For 9 crystals that contain lanthanum, we calculated the minimum direct gaps with r2SCAN+rVV10, using VASP 6.6.1. The results are collected in the table below. Structural relaxation was carried out separately, with PBEsol, ahead of these calculations. The mean atomic mass in the table is not a calculated quantity. It follows directly from the chemical formula.

```
crystal    structure  mean atomic mass (u)  minimum direct gap (eV)
La3TaO7       C222_1                 64.52                     4.21
LaNb2AgO7      I-4m2                 49.51                     1.22
LaTiAgO4        I4mm                 51.23                     2.63
LaTeF         P4/nmm                 95.17                     0.84
LaScO3          Pnma                 46.37                     4.56
RbLaTiO4        I4mm                 48.03                     3.00
LaNbO4         P-4m2                 49.30                     2.40
LaTaO4        P2_1/c                 63.98                     4.02
SrLaInO4        I4mm                 57.91                     4.10
```

LaScO3 has the largest minimum direct gap in the table, at 4.56 eV, and LaTeF has the smallest minimum direct gap, at 0.84 eV. We find no clear relation between the minimum direct gap and the mean atomic mass in this table.